## A table of defect formation energy, maximum gap near the Fermi level and maximum atomic spin moment for nitrogen vacancies in crystals that contain nitrogen

The following table collects defect formation energy, maximum gap near the Fermi level and maximum atomic spin moment for 9 nitrogen vacancies in crystals that contain nitrogen. These are calculated values, obtained with PBE using GPAW.

```
crystal   crystal structure                                                                              defect  defect formation energy (eV)  max. gap near the Fermi level (eV)  max. spin moment of an atom (μB)
SiGe5N8                 I-4                                          N vacancy (next to 3 Ge), cell of 27 atoms                           2.1                                 0.6                             0.145
Ge3N4                P6_3/m                                           N vacancy (site 1 of 2), cell of 41 atoms                           2.5                                 1.3                             0.073
Ge2N2O               Cmc2_1                                                         N vacancy, cell of 29 atoms                           2.5                                 1.2                             0.110
NiN2O6                 Pa-3                                                         N vacancy, cell of 35 atoms                           2.5                                 0.5                             1.618
Si3Ge3N8                P-6                                          N vacancy (next to 3 Ge), cell of 27 atoms                           2.6                                 1.5                             0.082
AlN             zinc blende                                                         N vacancy, cell of 53 atoms                           2.9                                 2.6                             0.029
Hf3Si3N8                 R3                                          N vacancy (next to 2 Si), cell of 27 atoms                           3.4                                 0.7                             0.103
Si3N4                  P31c                                           N vacancy (site 2 of 4), cell of 27 atoms                           3.5                                 2.4                             0.110
AlBN2                    Cm  N vacancy (site 3 of 4), −0.5% biaxial strain in the (001) plane, cell of 31 atoms                           5.0                                 1.4                             0.064
```

- The maximum atomic spin moment ranges from 0.029 μB for the N vacancy in AlN to 1.618 μB for the N vacancy in NiN2O6.
- Crystals with a larger maximum atomic spin moment tend to have a smaller maximum gap near the Fermi level.
- An exception is the N vacancy in Si3N4. Its maximum atomic spin moment (0.110 μB) is larger than that of the N vacancy in Ge3N4 (0.073 μB), while its maximum gap near the Fermi level (2.4 eV) is larger than that of the N vacancy in Ge3N4 (1.3 eV).

All defects here carry no charge. Their energies are given for atoms exchanged with the pure elements.